**Crystals of space group R-3c: calculated band gap, density and lattice parameter a**

For 9 crystals of space group R-3c, band gap, density and lattice parameter a were computed using r2SCAN+D3(BJ)-ATM in the unnamed code, and the results are collected below. Unlike the other columns, the mean atomic mass needs no calculation, only the formula.

```json
[
  {"crystal": "CaCO3", "band gap (eV)": 5.81, "density (g/cm³)": 2.734, "mean atomic mass (u)": 20, "a (Å)": 4.996},
  {"crystal": "ZnCO3", "band gap (eV)": 4.42, "density (g/cm³)": 4.483, "mean atomic mass (u)": 25, "a (Å)": 4.646},
  {"crystal": "Y2O3", "band gap (eV)": 5.06, "density (g/cm³)": 5.184, "mean atomic mass (u)": 45, "a (Å)": 5.776},
  {"crystal": "SeO3", "band gap (eV)": 1.26, "density (g/cm³)": 5.579, "mean atomic mass (u)": 32, "a (Å)": 4.631},
  {"crystal": "TeO3", "band gap (eV)": 2.00, "density (g/cm³)": 6.379, "mean atomic mass (u)": 44, "a (Å)": 4.922},
  {"crystal": "Ga2O3", "band gap (eV)": 3.61, "density (g/cm³)": 6.491, "mean atomic mass (u)": 37, "a (Å)": 4.977},
  {"crystal": "LaAlO3", "band gap (eV)": 4.38, "density (g/cm³)": 6.559, "mean atomic mass (u)": 43, "a (Å)": 5.355},
  {"crystal": "LuGaO3", "band gap (eV)": 4.71, "density (g/cm³)": 9.123, "mean atomic mass (u)": 59, "a (Å)": 5.379},
  {"crystal": "TaAgO3", "band gap (eV)": 2.30, "density (g/cm³)": 9.289, "mean atomic mass (u)": 67, "a (Å)": 5.511}
]
```

The mean atomic mass mostly follows the lattice parameter a: the larger the one, the higher the other, with some exceptions. CaCO3 and SeO3 go against this: CaCO3 has the larger lattice parameter a (4.996 Å against 4.631 Å), yet its mean atomic mass is lower, 20 u against 32 u. Between SeO3 (4.631 Å) and Y2O3 (5.776 Å) lies the whole spread of lattice parameter a in this table.